Calculations with MACE-MPA-0, run in MACE, provide the mean nearest-neighbour distance and surface energy of the 20 films that contain cobalt below.

| crystal | crystal structure | film | mean nearest-neighbour distance (Å) | surface energy (J/m²) |
|---|---|---|---|---|
| CoTe2(010) | Pnnm | 6.3 Å | 2.500 | 0.3 |
| CoNiTe4(10-10) | P-3m1 | 13.3 Å | 2.528 | 0.5 |
| Co2SeC(100) | Pmn2_1 | 5.6 Å | 1.876 | 0.6 |
| CoCu2(110) | fluorite | 5.9 Å | 2.397 | 1.0 |
| ZnCo2Sn(110) | P4/mmm | 8.6 Å | 2.549 | 1.0 |
| AlCoAg(11-20) | P3m1 | 5.6 Å | 2.427 | 1.1 |
| LiCoAs(100) | P4/nmm | 3.8 Å | 2.383 | 1.2 |
| CoNiSi4(11-20) | R-3m | 7.6 Å | 2.305 | 1.4 |
| HfCo(110) | CsCl type | 4.4 Å | 2.499 | 1.6 |
| CoNi3Pd2(010) | Amm2 | 7.5 Å | 2.439 | 1.9 |
| MnGaCo2(110) | Heusler | 8.0 Å | 2.455 | 2.0 |
| FeCo2WP2(100) | Pmn2_1 | 7.2 Å | 2.249 | 2.1 |
| CoPt(11-20) | R-3m | 4.1 Å | 2.522 | 2.1 |
| Mn2FeCo(110) | F-43m | 4.0 Å | 2.381 | 2.2 |
| Al5CoNi4(110) | P4/m | 18.3 Å | 2.463 | 2.2 |
| Fe3Co2Ni(110) | P4/mmm | 6.0 Å | 2.424 | 2.2 |
| MnBe2Co(110) | Heusler | 5.6 Å | 2.239 | 2.2 |
| Co2Ni2Pt(11-20) | R3m | 7.7 Å | 2.418 | 2.2 |
| TaCo3(111) | Cu3Au type | 6.2 Å | 2.562 | 2.6 |
| Co9Cu(010) | Amm2 | 12.5 Å | 2.438 | 2.7 |

The mean nearest-neighbour distance ranges from 1.876 Å for Co2SeC(100) to 2.562 Å for TaCo3(111). In these crystals, the mean nearest-neighbour distance does not follow the surface energy in any clear way.